The table below lists the longitudinal speed of sound and maximum zone-centre phonon frequency without LO shift of 10 crystals of space group P4/mmm, all calculated with MACE-MPA-0 in MACE.

| crystal | longitudinal speed of sound (km/s) | max. phonon at Γ, no LO shift (cm⁻¹) |
|---|---|---|
| MgZnO2 | 7.44 | 460.4 |
| Sr2HfTiO6 | 6.96 | 776.8 |
| ZrHfV2N4 | 6.66 | 534.2 |
| BaSr2Hf3O9 | 6.20 | 802.4 |
| Ba2TaInO6 | 5.71 | 728.8 |
| TiCo2W | 5.47 | 226.7 |
| Ta5CoMo4 | 5.08 | 226.4 |
| ZrTaGe2 | 4.87 | 244.1 |
| LaGa5Co | 4.56 | 217.4 |
| PdPt | 4.17 | 190.0 |

Moving to entries with a higher longitudinal speed of sound, one usually finds that the maximum zone-centre phonon frequency without LO shift is higher as well. An exception is MgZnO2: its longitudinal speed of sound (7.44 km/s) is higher than that of BaSr2Hf3O9 (6.20 km/s), yet its maximum zone-centre phonon frequency without LO shift, 460.4 cm⁻¹, is lower than that of BaSr2Hf3O9 (802.4 cm⁻¹). Across the table, the maximum zone-centre phonon frequency without LO shift ranges from 190.0 cm⁻¹ for PdPt to 802.4 cm⁻¹ for BaSr2Hf3O9. Averaged over the 4 entries that contain oxygen, the maximum zone-centre phonon frequency without LO shift is 692.1 cm⁻¹, whereas the remaining crystals average 273.1 cm⁻¹.